**Volumes per atom of crystals of space group P4/mmm**

For 9 crystals of space group P4/mmm, volumes per atom were calculated with PBE in VASP 6.6.1, and the table gives the results. The mean atomic mass is not a calculated result but follows from the formula.

```
crystal	mean atomic mass (u)	volume per atom (Å³)
BaTiO3	46.64	13.1
CuS3	39.93	15.9
La2Y2O	94.33	26.2
Zn3GeO	56.95	15.3
CuSb	92.65	19.5
Be2Ag2BAs	53.25	16.7
Al3RuN	39.20	12.1
SbC	66.89	15.5
MoH4	20.00	8.1
```

The volume per atom is largest for La2Y2O and smallest for MoH4. Volume per atom and mean atomic mass tend to rise together in this table. An exception is CuS3. Its volume per atom, 15.9 Å³, is larger than that of Zn3GeO, 15.3 Å³, but its mean atomic mass, 39.93 u, is lower than the 56.95 u of Zn3GeO. Mean atomic mass values of 53.25 u for Be2Ag2BAs and 66.89 u for SbC give another exception: the mean atomic mass of Be2Ag2BAs is lower, although its volume per atom is larger (16.7 Å³ against 15.5 Å³).